Listed below are the surface energy, density of states near the Fermi level and work function of 16 films that contain niobium. The numbers come from calculations with PBEsol as the method and VASP 6.6.1 as the code.

| crystal | crystal structure | film | surface energy (J/m²) | DOS within 0.2 eV of the Fermi level (states/eV per atom) | work function (eV) |
|---|---|---|---|---|---|
| HfTiNbN3(010) | Imm2 | 6.5 Å | 1.603 | 0.35 | 2.626 |
| Nb2CN(110) | P4/mmm | 8.8 Å | 1.566 | 0.50 | 3.462 |
| Ti3Nb2N5(001) | Immm | 7.6 Å | 2.809 | 0.51 | 3.502 |
| Zr2HfNbN4(11-20) | P-6m2 | 4.6 Å | 2.704 | 0.75 | 3.686 |
| Nb3CN2(100) | C2/m | 9.4 Å | 3.046 | 0.48 | 3.899 |
| NbWC2(110) | P4/mmm | 4.4 Å | 1.558 | 0.55 | 3.904 |
| Ti2NbAl3(10-10) | P-3m1 | 11.7 Å | 2.074 | 0.84 | 4.123 |
| TiNbAl2Ru4(10-10) | R-3m | 5.0 Å | 3.013 | 0.77 | 4.273 |
| TiNbSi2Ge2(100) | C2 | 6.4 Å | 1.944 | 0.56 | 4.292 |
| NbAl2Ru(100) | I-4m2 | 7.9 Å | 2.028 | 0.42 | 4.416 |
| TaNb3AsP3(010) | Cm | 5.0 Å | 2.847 | 0.66 | 4.418 |
| TaNbP2(11-20) | P-6m2 | 4.9 Å | 2.616 | 0.97 | 4.454 |
| NbW2Si6(001) | Fmmm | 6.8 Å | 2.504 | 0.64 | 4.533 |
| Nb2W(001) | Fmmm | 6.9 Å | 2.465 | 0.98 | 4.608 |
| NbPd3(100) | I4/mmm | 3.9 Å | 2.327 | 1.17 | 4.944 |
| NbVS4(010) | Cmmm | 4.1 Å | 0.728 | 1.25 | 5.440 |

The highest density of states near the Fermi level in this set belongs to NbVS4(010) (1.25 states/eV per atom) and the lowest to HfTiNbN3(010) (0.35 states/eV per atom). Crystals with a larger work function tend to have a higher density of states near the Fermi level as well. The tendency does not hold for NbAl2Ru(100) compared with Zr2HfNbN4(11-20). With 4.416 eV its work function is larger than the 3.686 eV of Zr2HfNbN4(11-20), while its density of states near the Fermi level of 0.42 states/eV per atom is lower than 0.75 states/eV per atom. NbAl2Ru(100) and TaNbP2(11-20) sit almost level in work function (4.416 eV and 4.454 eV), while their density of states near the Fermi level values, 0.42 states/eV per atom and 0.97 states/eV per atom, are well apart. Averaged over the 5 crystals that contain nitrogen, the density of states near the Fermi level is 0.52 states/eV per atom, and over the remaining ones it is 0.80 states/eV per atom.